**Crystals that contain gold: mean nearest-neighbour distance, density and minimum direct gap**

With SIESTA, the mean nearest-neighbour distance, density and minimum direct gap were computed at the optB88-vdW level for 6 crystals that contain gold, which are collected in the following table.

```
crystal	mean nearest-neighbour distance (Å)	density (g/cm³)	minimum direct gap (eV)
BeAu4O6 (R-3m)	1.9759	9.0	0.4
LaAuO2 (Pnnm)	2.1593	8.9	2.4
ScAuO2 (P6_3/mmc)	2.0925	8.1	2.2
AuTeI (P2_1/c)	2.7574	7.4	0.5
ScTi2AuO6 (I-42m)	2.0541	6.5	1.2
Ag3AuCl4 (P-43m)	2.6127	5.0	0.9
```

From these values, no systematic dependence of the mean nearest-neighbour distance on the minimum direct gap can be identified.